**Calculated maximum shift of a host atom, density of states near the Fermi level, maximum atomic spin moment and outward shift of the neighbours of point defects in crystals that contain iron**

For 11 point defects in crystals that contain iron we calculated the maximum shift of a host atom, density of states near the Fermi level, maximum atomic spin moment and outward shift of the neighbours with PBEsol, running the unnamed code, and the results are summarised below.

| crystal | crystal structure | defect | max. shift of a host atom (Å) | DOS within 0.4 eV of the Fermi level (states/eV per atom) | max. spin moment of an atom (μB) | mean outward shift of neighbours (Å) |
|---|---|---|---|---|---|---|
| FeCo8Ni3 | P-31m | Fe-on-Ni antisite (site 1 of 2), cell of 36 atoms | 0.01 | 1.1 | 2.6 | 0.0 |
| MnFe3 | P4/mmm | Fe-on-Mn antisite, cell of 32 atoms | 0.02 | 1.1 | 2.3 | 0.0 |
| FeCo | P2_1/m | Co-on-Fe antisite, cell of 32 atoms | 0.03 | 1.0 | 2.6 | 0.0 |
| ZrHfFe4 | P-6m2 | Fe vacancy (site 3 of 3), cell of 35 atoms | 0.05 | 1.0 | 2.0 | 0.0 |
| FeNi6Pt | Fm-3m | Pt vacancy, cell of 31 atoms | 0.06 | 1.2 | 3.0 | -0.1 |
| Fe12PdPt3 | I4/mmm | Pt vacancy (site 2 of 2), cell of 31 atoms | 0.08 | 1.2 | 2.7 | -0.1 |
| MnAlFeAu | F-43m | Au-on-Mn antisite, cell of 32 atoms | 0.10 | 0.6 | 3.0 | 0.1 |
| Fe2Ni3Pt3 | Pmm2 | Pt-on-Fe antisite (site 2 of 2), cell of 32 atoms | 0.11 | 0.9 | 3.0 | 0.0 |
| MnFe2Ni5 | C222 | Fe vacancy, cell of 31 atoms | 0.17 | 1.1 | 3.0 | 0.0 |
| Ba2NbFeO6 | P4/mmm | O vacancy (next to 2 Nb), cell of 29 atoms | 0.28 | 0.3 | 3.2 | 0.1 |
| LuScFe4O8 | C2/m | Fe vacancy (site 1 of 2), cell of 27 atoms | 0.39 | 0.5 | 3.5 | 0.2 |

At the top end, the Fe vacancy in LuScFe4O8 reaches a maximum atomic spin moment of 3.5 μB, and at the bottom end the Fe vacancy in ZrHfFe4 has 2.0 μB. The maximum atomic spin moment generally follows the maximum shift of a host atom: where one is larger, the other is usually larger. Not every pair fits. The Fe vacancy in ZrHfFe4 has a maximum shift of a host atom of 0.05 Å and the Fe-on-Ni antisite in FeCo8Ni3 one of 0.01 Å, yet the maximum atomic spin moment of the Fe vacancy in ZrHfFe4 (2.0 μB) is smaller than that of the Fe-on-Ni antisite in FeCo8Ni3 (2.6 μB).